Here are Poisson's ratio and elastic constant C12 for 16 crystals of space group I-4m2. The calculations used PBEsol and were carried out in the unnamed code.

\begin{tabular}{lrr}
\hline
crystal & Poisson's ratio & C12 (GPa) \\
\hline
NbVC & 0.34 & 169.48 \\
NbAl2Ni & 0.35 & 160.85 \\
ZrTiNb2N4 & 0.28 & 133.60 \\
ZrHfTi2N4 & 0.24 & 121.84 \\
HfTi2TaN4 & 0.25 & 114.47 \\
ZrHfO4 & 0.39 & 107.02 \\
LuTaSi2O8 & 0.30 & 64.04 \\
ZrTi2WSi4 & 0.38 & 46.92 \\
Mg2Cd3S5 & 0.36 & 37.37 \\
Cd5Se2S3 & 0.37 & 36.07 \\
Si4PbC5 & 0.21 & 32.53 \\
MgHg4Se5 & 0.37 & 32.28 \\
Mg2Cd3Se5 & 0.36 & 31.36 \\
In5Sb2P3 & 0.30 & 27.00 \\
Ga2InAs3 & 0.26 & 25.93 \\
SiC & 0.39 & 24.50 \\
\hline
\end{tabular}

The 3 crystals that contain nitrogen have a mean Poisson's ratio of 0.26. The others have a mean of 0.34. The elastic constant C12 does not follow the Poisson's ratio in any clear way here.